### Formation energy, volume per atom and maximum atomic spin moment of crystals that contain iron: calculated values

Scope: 12 crystals that contain iron. Quantities: formation energy, volume per atom and maximum atomic spin moment. Method: PBE, run in VASP.

<table>
<tr><th>crystal</th><th>structure</th><th>formation energy (eV/atom)</th><th>volume per atom (Å³)</th><th>max. spin moment of an atom (μB)</th></tr>
<tr><td>Hf3Al2FeC</td><td>Fd-3m</td><td>-0.59</td><td>15.44</td><td>0.3</td></tr>
<tr><td>CrFe4W</td><td>P-3m1</td><td>0.08</td><td>11.68</td><td>1.3</td></tr>
<tr><td>Mn2GaFeC</td><td>P4/mmm</td><td>-0.14</td><td>10.92</td><td>1.5</td></tr>
<tr><td>Mg8Fe4B</td><td>Fd-3m</td><td>0.17</td><td>17.32</td><td>2.1</td></tr>
<tr><td>AlFe2Cu5</td><td>Pbam</td><td>0.04</td><td>12.26</td><td>2.4</td></tr>
<tr><td>LuFePt</td><td>Imma</td><td>-0.74</td><td>17.05</td><td>2.4</td></tr>
<tr><td>Fe2CoNi</td><td>P3m1</td><td>0.06</td><td>11.36</td><td>2.5</td></tr>
<tr><td>Lu5Fe19C6</td><td>P6/mmm</td><td>-0.15</td><td>11.84</td><td>2.5</td></tr>
<tr><td>Sc2Fe21B6</td><td>Fm-3m</td><td>-0.24</td><td>10.62</td><td>2.5</td></tr>
<tr><td>Y3Fe4Co9B2</td><td>P6/mmm</td><td>-0.26</td><td>13.05</td><td>2.6</td></tr>
<tr><td>MnFe3P2</td><td>Pm</td><td>-0.51</td><td>11.29</td><td>2.9</td></tr>
<tr><td>CdFeCoSb2P6O24</td><td>R3</td><td>-1.82</td><td>13.14</td><td>4.1</td></tr>
</table>

In this table, the formation energy and the volume per atom show no clear relation. Mg8Fe4B has the largest volume per atom in the table, 17.32 Å³, and Sc2Fe21B6 the smallest, 10.62 Å³.

PBE usually gives volumes slightly larger than measured, and so densities slightly too low.